Calculated longitudinal speed of sound, transverse speed of sound, bulk modulus and elastic constant C44 for crystals of two elements

The following table covers 14 crystals of two elements and gives their longitudinal speed of sound, transverse speed of sound, bulk modulus and elastic constant C44 as calculated with r2SCAN+rVV10 in VASP.

```
crystal  structure  longitudinal speed of sound (km/s)  transverse speed of sound (km/s)  bulk modulus (GPa)  C44 (GPa)
YN       rock salt                                7.70                             4.724                 173        132
ZrN      rock salt                                8.13                             4.670                 269        124
NaF      rock salt                                6.45                             3.826                  65         35
Si7Pb        I-42m                                6.46                             3.824                  85         68
FeCo     CsCl type                                6.50                             3.702                 202        148
SiGe7        P-43m                                5.59                             3.396                  79         70
ZnO      rock salt                                6.46                             3.248                 193         89
GeSe     rock salt                                4.79                             2.935                  66         33
Nb3Au        Pm-3n                                5.13                             2.494                 199         44
EuTe     rock salt                                3.25                             1.910                  39         15
MgAu     CsCl type                                3.67                             1.813                  97         60
CdSe      wurtzite                                3.62                             1.583                  54         12
Au3Pd        P-6m2                                3.51                             1.363                 170         22
HgTe      wurtzite                                2.76                             1.272                  42         10
```

The elastic constant C44 and the bulk modulus mostly increase together across the table. The trend fails for SiGe7 against Nb3Au: SiGe7 leads in elastic constant C44 (70 GPa against 44 GPa), but its bulk modulus is lower (79 GPa against 199 GPa). The bulk modulus ranges from 39 GPa for EuTe up to 269 GPa for ZrN.